Calculations with PBE in VASP 6.6.1 were carried out for 14 films with (100) faces, and the resulting minimum direct gap, electron affinity, mean nearest-neighbour distance and surface energy are collected in the table.

```
crystal           crystal structure    film  minimum direct gap (eV)  electron affinity (eV)  mean nearest-neighbour distance (Å)  surface energy (J/m²)
LaAlO3(100)                  I4/mcm  10.8 Å                    3.799                     2.4                                 1.99                    1.2
ZrTiO4(100)                    C2/m  10.3 Å                    2.082                     4.0                                 1.98                    1.0
HfTiO4(100)                 P-42_1m   7.1 Å                    2.551                     5.1                                 1.92                    0.9
WO3(100)                     P4/ncc   8.0 Å                    1.874                     6.7                                 1.79                    0.8
ZrO2(100)                  P4_2/nmc   3.6 Å                    3.666                     2.7                                 2.00                    0.8
Al2GaP2N(100)                 I-4m2   7.3 Å                    0.849                     4.1                                 2.11                    0.8
Ga5Sb4As(100)                  Imm2   8.7 Å                    0.790                     4.0                                 2.60                    0.5
In3SbAsP(100)                  Imm2  11.1 Å                    0.425                     4.2                                 2.66                    0.4
In3Sb2As(100)                  Imm2   6.9 Å                    0.788                     4.3                                 2.74                    0.4
Zn4BeSe5(100)                 I-4m2   5.9 Å                    2.009                     3.8                                 2.37                    0.4
Te5Se(100)                       C2   5.8 Å                    0.588                     5.3                                 2.97                    0.3
CuBiTeO(100)                 P4/nmm   8.1 Å                    0.269                     3.7                                 2.35                    0.3
ZrHfS4(100)                   I-4m2   5.1 Å                    1.591                     5.0                                 2.43                    0.2
Cd3Hg2Te4Se(100)              I-4m2   4.6 Å                    1.450                     3.8                                 2.74                    0.1
```

Where a crystal has a larger mean nearest-neighbour distance than another, its surface energy is in most cases lower. Exceptions exist, such as In3Sb2As(100) compared with ZrHfS4(100). The mean nearest-neighbour distance of In3Sb2As(100) (2.74 Å) is larger than that of ZrHfS4(100) (2.43 Å), but its surface energy (0.4 J/m²) is higher than 0.2 J/m². When only the 6 crystals that contain oxygen are considered, the mean surface energy is 0.8 J/m². The rest average 0.4 J/m². The lowest surface energy is obtained for Cd3Hg2Te4Se(100) (0.1 J/m²) and the highest surface energy for LaAlO3(100) (1.2 J/m²).